**Table of mean nearest-neighbour distance, formation energy and density for crystals that contain selenium**

For 12 crystals that contain selenium, the mean nearest-neighbour distance, formation energy and density were calculated with rVV10 using the unnamed code. The results are collected in the following table.

```json
[
  {"crystal": "ZrSnSe2S2", "structure": "P3m1", "mean nearest-neighbour distance (Å)": 2.659, "formation energy (eV/atom)": -0.95, "density (g/cm³)": 4.79},
  {"crystal": "ZnHgSn2Se4", "structure": "P4/nmm", "mean nearest-neighbour distance (Å)": 2.743, "formation energy (eV/atom)": -0.14, "density (g/cm³)": 6.02},
  {"crystal": "Re3WSe6S2", "structure": "P3m1", "mean nearest-neighbour distance (Å)": 2.519, "formation energy (eV/atom)": -0.22, "density (g/cm³)": 8.75},
  {"crystal": "ZrTiSe2S2", "structure": "Cm", "mean nearest-neighbour distance (Å)": 2.529, "formation energy (eV/atom)": -1.37, "density (g/cm³)": 4.32},
  {"crystal": "GaGe2SbSe5", "structure": "P3m1", "mean nearest-neighbour distance (Å)": 2.777, "formation energy (eV/atom)": -0.29, "density (g/cm³)": 5.48},
  {"crystal": "PtGeSe2", "structure": "P4mm", "mean nearest-neighbour distance (Å)": 2.575, "formation energy (eV/atom)": -0.03, "density (g/cm³)": 7.65},
  {"crystal": "Ga2GeBi2Se7", "structure": "P-3m1", "mean nearest-neighbour distance (Å)": 2.788, "formation energy (eV/atom)": -0.34, "density (g/cm³)": 6.32},
  {"crystal": "NbWMo2Se8", "structure": "P-6m2", "mean nearest-neighbour distance (Å)": 2.587, "formation energy (eV/atom)": -0.60, "density (g/cm³)": 7.01},
  {"crystal": "Ga4Se3S", "structure": "Cm", "mean nearest-neighbour distance (Å)": 2.457, "formation energy (eV/atom)": -0.60, "density (g/cm³)": 4.58},
  {"crystal": "GeSnSe4", "structure": "P-3m1", "mean nearest-neighbour distance (Å)": 2.718, "formation energy (eV/atom)": -0.17, "density (g/cm³)": 5.58},
  {"crystal": "BaSnTeSe2", "structure": "R3m", "mean nearest-neighbour distance (Å)": 3.169, "formation energy (eV/atom)": -0.78, "density (g/cm³)": 5.55},
  {"crystal": "ReWTe2Se2", "structure": "P3m1", "mean nearest-neighbour distance (Å)": 2.634, "formation energy (eV/atom)": -0.01, "density (g/cm³)": 9.02}
]
```

The crystals ReWTe2Se2 and ZrTiSe2S2 mark the two ends of the range in density, with 9.02 g/cm³ and 4.32 g/cm³, respectively. The density and the formation energy show a broad tendency to go together. Crystals with a higher density mostly also have a higher formation energy.

Against this tendency, NbWMo2Se8 has a higher density than GeSnSe4 (7.01 g/cm³ and 5.58 g/cm³) but a lower formation energy (-0.60 eV/atom and -0.17 eV/atom). The comparison between Re3WSe6S2 and ZnHgSn2Se4 yields an additional exception, since Re3WSe6S2 combines the higher density (8.75 g/cm³ versus 6.02 g/cm³) with a formation energy that is lower than that of ZnHgSn2Se4 (-0.22 eV/atom versus -0.14 eV/atom). For the rest of the table the mean density is 5.59 g/cm³, whereas for the 3 crystals that contain tungsten it is 8.26 g/cm³.